This table holds calculated mean nearest-neighbour distance and density for 8 crystals of two elements. The method was Tersoff, and the program was LAMMPS. Mean atomic mass is a property of the formula, not an output of the calculations.

| crystal | mean nearest-neighbour distance (Å) | density (g/cm³) | mean atomic mass (u) |
|---|---|---|---|
| Si2C (P3m1) | 1.970 | 2.9 | 23 |
| Si5Ge3 (Pm) | 2.374 | 3.5 | 45 |
| Si3Ge2 (R-3m) | 2.381 | 3.6 | 46 |
| SiGe (I2_12_12_1) | 2.381 | 3.9 | 50 |
| SiGe (Pnma) | 2.382 | 3.9 | 50 |
| SiGe (R3m) | 2.383 | 3.9 | 50 |
| Si3Ge5 (P-43m) | 2.408 | 4.3 | 56 |
| SiGe13 (R3m) | 2.437 | 5.1 | 69 |

The density is highest for SiGe13 and lowest for Si2C. The two values are 5.1 g/cm³ and 2.9 g/cm³.